# Gap between filled and empty levels and defect formation energy for oxygen interstitials

The data set covers 16 oxygen interstitials. For each crystal it gives gap between filled and empty levels and defect formation energy, calculated with PBE using Quantum ESPRESSO 7.5.

| crystal | crystal structure | defect | gap between filled and empty levels (eV) | defect formation energy (eV) |
|---|---|---|---|---|
| LiTaO3 | R-3 | O interstitial, cell of 41 atoms | 3.92 | 1.3 |
| ZrO2 | rutile | O interstitial, cell of 25 atoms | 3.67 | 6.5 |
| CsCaF3 | cubic perovskite | O interstitial, cell of 36 atoms | 3.05 | 2.8 |
| GaAlN2 | P3m1 | O interstitial, cell of 49 atoms | 2.70 | 1.5 |
| SiGe5N8 | Pm | O interstitial, cell of 29 atoms | 2.24 | 1.3 |
| MgZnO2 | P-4m2 | O interstitial, cell of 33 atoms | 1.89 | 1.5 |
| Al2GaInN4 | Pm | O interstitial, cell of 33 atoms | 1.68 | 0.4 |
| Zn2SeS | P3m1 | O interstitial, cell of 37 atoms | 1.48 | 0.1 |
| Al3InN4 | P3m1 | O interstitial, cell of 33 atoms | 1.42 | 0.9 |
| ZnGa2O4 | spinel | O interstitial, cell of 29 atoms | 1.37 | 2.5 |
| Ga4AsP3 | P-43m | O interstitial, cell of 33 atoms | 1.18 | -1.2 |
| GaAl3As4 | Pm | O interstitial, cell of 33 atoms | 1.11 | -1.5 |
| PbS | rock salt | O interstitial, cell of 33 atoms | 0.38 | -0.2 |
| Ba2TiPbO6 | P4mm | O interstitial, cell of 31 atoms | 0.21 | 1.0 |
| In4As3P | P-43m | O interstitial, cell of 33 atoms | 0.00 | -1.5 |
| Cu2ZnSnSe4 | I-42m | O interstitial, cell of 33 atoms | 0.00 | -0.1 |

The 3 crystals that contain arsenic have a mean defect formation energy of -1.4 eV. The others have a mean of 1.5 eV. A larger gap between filled and empty levels tends to go with a higher defect formation energy.

The O interstitial in LiTaO3 and the O interstitial in ZnGa2O4 run against this tendency. The gap between filled and empty levels of the O interstitial in LiTaO3 is larger, at 3.92 eV against 1.37 eV. Yet its defect formation energy is lower, at 1.3 eV against 2.5 eV. The O interstitial in GaAl3As4 and the O interstitial in Cu2ZnSnSe4 are a further exception. The O interstitial in GaAl3As4 has the larger gap between filled and empty levels, at 1.11 eV against 0.00 eV. Its defect formation energy is still lower, at -1.5 eV against -0.1 eV. The defects here are neutral. Atoms are exchanged with the pure elements in computing their energies.